GPAW calculations at the PBE level provide the formation energy and density of states near the Fermi level listed here for 7 crystals of space group R32. Mean atomic masses in the table follow from the formulas and are not results of the calculations.

```
crystal,formation energy (eV/atom),mean atomic mass (u),DOS within 0.2 eV of the Fermi level (states/eV per atom)
VCr2N3,-0.7025,33,0.717
VW2N3,-0.5188,77,0.553
VMo2N3,-0.6171,47,0.547
In5Sn,0.0193,115,0.475
Mg5Ge,-0.0190,32,0.464
Mg5Au,-0.2089,53,0.308
Zn5In,0.0739,74,0.239
```

Of all entries, VCr2N3 has the highest density of states near the Fermi level, at 0.717 states/eV per atom, and Zn5In the lowest, at 0.239 states/eV per atom. In most cases, the crystals whose density of states near the Fermi level is higher have a lower formation energy. Not every pair follows this. For In5Sn, the density of states near the Fermi level is higher than for Mg5Au (0.475 states/eV per atom against 0.308 states/eV per atom), but the formation energy is higher (0.0193 eV/atom against -0.2089 eV/atom). The 3 crystals that contain vanadium have a mean density of states near the Fermi level of 0.606 states/eV per atom, the others one of 0.371 states/eV per atom.